### Calculated work function and density of states near the Fermi level of films with (110) faces

The table brings together 6 films with (110) faces and their work function and density of states near the Fermi level, every figure the result of a calculation with vdW-DF2, run in SIESTA 5.4.2. Before any of these values were calculated, the structures were relaxed using PBE.

| crystal | crystal structure | film | work function (eV) | DOS within 0.2 eV of the Fermi level (states/eV per atom) |
|---|---|---|---|---|
| TiC(110) | rock salt | 12.3 Å | 4.005 | 0.4 |
| TaReSi4(110) | C2/m | 9.0 Å | 4.891 | 0.4 |
| ZnNi(110) | P4/mmm | 9.6 Å | 4.326 | 0.4 |
| NaTl(110) | CsCl type | 10.9 Å | 2.573 | 0.6 |
| TiCo(110) | CsCl type | 6.3 Å | 3.809 | 0.8 |
| FeNi(110) | P4/mmm | 5.3 Å | 4.361 | 1.0 |

No crystal in the table has a work function above that of TaReSi4(110), which comes to 4.891 eV, and none falls below that of NaTl(110), at 2.573 eV. There is no obvious pattern linking the work function to the density of states near the Fermi level in this set. A similar work function need not mean a similar density of states near the Fermi level. ZnNi(110) and FeNi(110) are all but level on work function, at 4.326 eV and 4.361 eV, but their density of states near the Fermi level comes to 0.4 states/eV per atom and 1.0 states/eV per atom respectively.